### Computed density, minimum optical phonon frequency and maximum zone-centre phonon frequency without LO shift of crystals of space group I4/mmm

For each of 10 crystals of space group I4/mmm, the density, minimum optical phonon frequency and maximum zone-centre phonon frequency without LO shift were calculated with LDA in CP2K 2026.2 and entered in the table below.

| crystal | density (g/cm³) | min. optical phonon at Γ (cm⁻¹) | max. phonon at Γ, no LO shift (cm⁻¹) |
|---|---|---|---|
| Zn2Sn3O5 | 6.33 | -352 | 566.52 |
| LaCd4 | 8.07 | 48 | 181.41 |
| Y2BiO2 | 7.32 | 64 | 559.36 |
| Y2InN3 | 6.87 | 103 | 578.89 |
| Al3In | 4.48 | 119 | 250.24 |
| Sc2InN3 | 5.98 | 132 | 588.84 |
| Zr2N2O | 4.38 | 152 | 778.48 |
| ZrCo2Si2 | 6.87 | 177 | 520.92 |
| Sc2BC2 | 3.70 | 216 | 1342.73 |
| VAl3 | 3.95 | 224 | 395.99 |

On the whole, the density is lower where the minimum optical phonon frequency is higher. ZrCo2Si2 and Al3In do not fit the pattern. With 177 cm⁻¹, ZrCo2Si2 has a higher minimum optical phonon frequency than Al3In with 119 cm⁻¹, yet the density of ZrCo2Si2 (6.87 g/cm³) is higher than that of Al3In (4.48 g/cm³). LaCd4 shows the highest density in the table (8.07 g/cm³), Sc2BC2 the lowest (3.70 g/cm³). Any negative phonon frequency in the table is to be read as an imaginary frequency. It indicates that the structure is unstable in this form.